For 18 crystals of three elements, the density of states near the Fermi level and density listed here were calculated with PBEsol, using Quantum ESPRESSO.

| crystal | DOS within 0.2 eV of the Fermi level (states/eV per atom) | density (g/cm³) |
|---|---|---|
| CuPtIr (half-Heusler) | 1.8 | 16.5 |
| Ni2AuBi (F-43m) | 0.8 | 13.4 |
| ScPt2Sn (Heusler) | 0.5 | 13.2 |
| ZrCuPb2 (P4/nmm) | 0.5 | 11.2 |
| La2AuPt (Amm2) | 0.8 | 10.9 |
| Mn2Ni5Pt (Pmmm) | 1.0 | 10.9 |
| W2Si3Ge (Amm2) | 0.1 | 10.6 |
| NiCuRu (Imm2) | 1.5 | 10.5 |
| TiAlW (Fmm2) | 0.8 | 9.2 |
| HfVO4 (P4/mmm) | 0.4 | 8.4 |
| Ba2IrO4 (I4/mmm) | 0.5 | 8.3 |
| HfV4N5 (Immm) | 0.7 | 8.2 |
| MnNiSb (half-Heusler) | 0.2 | 7.9 |
| GeSn2C (P-4m2) | 0.2 | 6.2 |
| CdSnS2 (P4/mmm) | 0.2 | 5.7 |
| BaZrAl8 (C2/m) | 0.4 | 3.6 |
| Mg4As2Se (P4/mmm) | 0.4 | 3.4 |
| Li4NbO4 (I4/m) | 0.0 | 3.2 |

The density ranges from 3.2 g/cm³ for Li4NbO4 to 16.5 g/cm³ for CuPtIr. Where the density is higher, the density of states near the Fermi level is usually higher too. Against this tendency, ScPt2Sn has a higher density than NiCuRu (13.2 g/cm³ against 10.5 g/cm³) but a lower density of states near the Fermi level (0.5 states/eV per atom against 1.5 states/eV per atom). Another counterexample involves W2Si3Ge and HfV4N5. The density of W2Si3Ge is higher, at 10.6 g/cm³ against 8.2 g/cm³ for HfV4N5, whereas its density of states near the Fermi level, 0.1 states/eV per atom, is lower than that of HfV4N5, 0.7 states/eV per atom. For W2Si3Ge and NiCuRu, the density is close (10.6 g/cm³ and 10.5 g/cm³), whereas the density of states near the Fermi level is not (0.1 states/eV per atom and 1.5 states/eV per atom). For the 4 crystals that contain platinum, the density averages 12.9 g/cm³, whereas the other crystals average 7.8 g/cm³.